We calculate the volumes per atom of 9 crystals that contain gallium with PBE+D4 in VASP 6.6.1, and the table below gives the results. We add the mean atomic mass from the formula. It is not a result of the calculations.

| crystal | structure | volume per atom (Å³) | mean atomic mass (u) |
|---|---|---|---|
| GaN | rock salt | 9.4 | 41.9 |
| GaN | zinc blende | 11.4 | 41.9 |
| GaN | wurtzite | 11.4 | 41.9 |
| GaF | CsCl type | 15.2 | 44.4 |
| GaP | zinc blende | 20.1 | 50.3 |
| ScGa3 | Cu3Au type | 16.5 | 63.5 |
| Ga3Ni2 | P-3m1 | 13.2 | 65.3 |
| GaAs | zinc blende | 22.7 | 72.3 |
| GaAs | Amm2 | 30.2 | 72.3 |

The volume per atom ranges from 9.4 Å³ for GaN (rock salt) to 30.2 Å³ for GaAs (Amm2). Crystals with a higher mean atomic mass mostly have a larger volume per atom as well. Ga3Ni2 and GaP go against this tendency: Ga3Ni2 has the higher mean atomic mass (65.3 u against 50.3 u), yet its volume per atom is smaller, 13.2 Å³ against 20.1 Å³. Down the group, the volume per atom grows step by step: GaN (zinc blende) 11.4 Å³, GaP 20.1 Å³, GaAs (zinc blende) 22.7 Å³. The mean volume per atom comes to 10.7 Å³ for the 3 crystals that contain nitrogen and to 19.6 Å³ for the others.